### Shear modulus, mean nearest-neighbour distance and minimum direct gap of crystals of two elements

The table below lists the shear modulus, mean nearest-neighbour distance and minimum direct gap of 6 crystals of two elements, calculated with LDA in SIESTA.

| crystal | shear modulus (GPa) | mean nearest-neighbour distance (Å) | minimum direct gap (eV) |
|---|---|---|---|
| ZrO2 (I4_1/amd) | 33.54 | 2.0553 | 4.03 |
| GaN (rock salt) | 177.03 | 2.1028 | 3.10 |
| SnS2 (P6_3mc) | 27.83 | 2.5857 | 1.12 |
| Si3N4 (I-43d) | 151.42 | 1.7392 | 4.09 |
| Si3N4 (Fd-3m) | 263.91 | 1.7978 | 3.32 |
| CdS (wurtzite) | 17.32 | 2.4857 | 1.23 |

Among the entries, Si3N4 (Fd-3m) has the highest shear modulus, at 263.91 GPa, and CdS has the lowest shear modulus, at 17.32 GPa. The data suggest an inverse link between mean nearest-neighbour distance and shear modulus, in the sense that a lower shear modulus is mostly found together with a larger mean nearest-neighbour distance. Against this tendency, GaN has a larger mean nearest-neighbour distance than ZrO2 (2.1028 Å and 2.0553 Å) but a higher shear modulus (177.03 GPa and 33.54 GPa). Separating out the 3 crystals that contain nitrogen gives a mean shear modulus of 197.45 GPa for this subset and 26.23 GPa for the others.